### Point defects in crystals that contain titanium, calculated density of states near the Fermi level, maximum shift of a host atom and defect formation energy

Listed below are the density of states near the Fermi level, maximum shift of a host atom and defect formation energy of 8 point defects in crystals that contain titanium. All values were obtained from calculations with PBE in VASP 6.6.1.

```
crystal     crystal structure                                                              defect  DOS within 0.4 eV of the Fermi level (states/eV per atom)  max. shift of a host atom (Å)  defect formation energy (eV)
ZrTiC2                 P4/mmm                                 Zr-on-Ti antisite, cell of 32 atoms                                                      0.163                            0.1                          −0.3
TiCdNiTe4                   –  Cd-on-Te antisite (next to 3 Ni and 3 Ti), sheet, cell of 28 atoms                                                      0.807                            0.2                           1.0
Ti2PdIrSi4                 Pm                                        Pd vacancy, cell of 31 atoms                                                      0.530                            0.5                           1.3
Ti                        fcc                                        Ti vacancy, cell of 26 atoms                                                      1.647                            0.1                           1.9
TiTaSi2                  Cmmm                                        Si vacancy, cell of 31 atoms                                                      0.630                            0.2                           2.0
ZrTiN2                   R-3m                          N vacancy (next to 6 Ti), cell of 31 atoms                                                      0.387                            0.1                           2.5
TiMoN2                  P-6m2                                    O interstitial, cell of 37 atoms                                                      0.345                            0.6                           2.9
HfTiN2                 P4/mmm                 N vacancy (next to 4 Hf and 2 Ti), cell of 31 atoms                                                      0.437                            0.0                           3.3
```

In this set of crystals, the density of states near the Fermi level shows no clear dependence on the defect formation energy. Of the crystals listed, the Ti vacancy in Ti has the highest density of states near the Fermi level, at 1.647 states/eV per atom, and the Zr-on-Ti antisite in ZrTiC2 the lowest, at 0.163 states/eV per atom.

The defects are neutral, and their energies refer to atoms exchanged with the pure elements.